Transverse speed of sound, elastic constant C44 and density: results for crystals that contain iron

This table covers 14 crystals that contain iron. Listed are transverse speed of sound, elastic constant C44 and density, calculated at the MACE-MPA-0 level with MACE.

| crystal | structure | transverse speed of sound (km/s) | C44 (GPa) | density (g/cm³) |
|---|---|---|---|---|
| Sr2HfFeO6 | Fm-3m | 3.06 | 73.0 | 6.43 |
| La3Al2FeO9 | P4/mmm | 4.14 | 119.0 | 6.47 |
| AlFeMo | I4mm | 3.23 | 101.8 | 7.50 |
| Fe3Co2Ni | P-3m1 | 3.09 | 68.0 | 8.15 |
| MnFe5Co4 | P4/mmm | 3.44 | 140.7 | 8.15 |
| Cr3Fe3Sn2 | P-6m2 | 2.53 | 39.6 | 8.25 |
| Mn2FeGe | F-43m | 2.90 | 121.7 | 8.36 |
| FeCoNi | I4mm | 2.91 | 106.4 | 8.51 |
| FeRuPb2O6 | Fm-3m | 2.52 | 54.4 | 8.72 |
| Fe2CoRh | Heusler | 3.10 | 126.5 | 8.91 |
| MnAlFeAu | F-43m | 2.08 | 85.0 | 9.88 |
| Fe4Ni4Ir | I4/mmm | 2.74 | 112.0 | 10.06 |
| Fe2NiPt | R3m | 2.05 | 43.5 | 11.65 |
| TiFeNi3Pt3 | P-4m2 | 2.71 | 118.8 | 13.35 |

Density and transverse speed of sound tend to move in opposite directions: where density is higher, transverse speed of sound is usually lower. The tendency does not hold for Fe2CoRh and Cr3Fe3Sn2. With density values of 8.91 g/cm³ and 8.25 g/cm³, the transverse speed of sound of Fe2CoRh is higher: 3.10 km/s against 2.53 km/s. Of the crystals, 5 contain nickel. Their density averages 10.34 g/cm³, against 8.07 g/cm³ for the remainder. Density is highest for TiFeNi3Pt3 (13.35 g/cm³) and lowest for Sr2HfFeO6 (6.43 g/cm³). Sr2HfFeO6 and La3Al2FeO9 have nearly the same density, 6.43 g/cm³ and 6.47 g/cm³, but clearly different transverse speed of sound: 3.06 km/s against 4.14 km/s.